The table below lists the formation energy and volume per atom of 8 crystals that contain titanium, all calculated with PBEsol in VASP 6.6.1.

```
crystal     structure  formation energy (eV/atom)  volume per atom (Å³)
TiAl2Co        Pmn2_1                     -0.4116                 13.59
TiNbV2Si4        Pmm2                     -0.4421                 13.98
Ti2VCrC4         C2/m                     -0.5852                  9.11
MgTiSb2S6          R3                     -0.7905                 21.56
Ti2NbC3         P-3m1                     -0.8502                 10.29
Ti5Se3S            Cm                     -1.2055                 17.09
Hf4TiNbN6        P3m1                     -1.8459                 10.87
Zr3Hf2TiN6       P3m1                     -1.9553                 11.25
```

At the top stands MgTiSb2S6, whose volume per atom of 21.56 Å³ is the largest in the table. At the other end lies Ti2VCrC4, at 9.11 Å³. Knowing the formation energy of a crystal here says little about its volume per atom.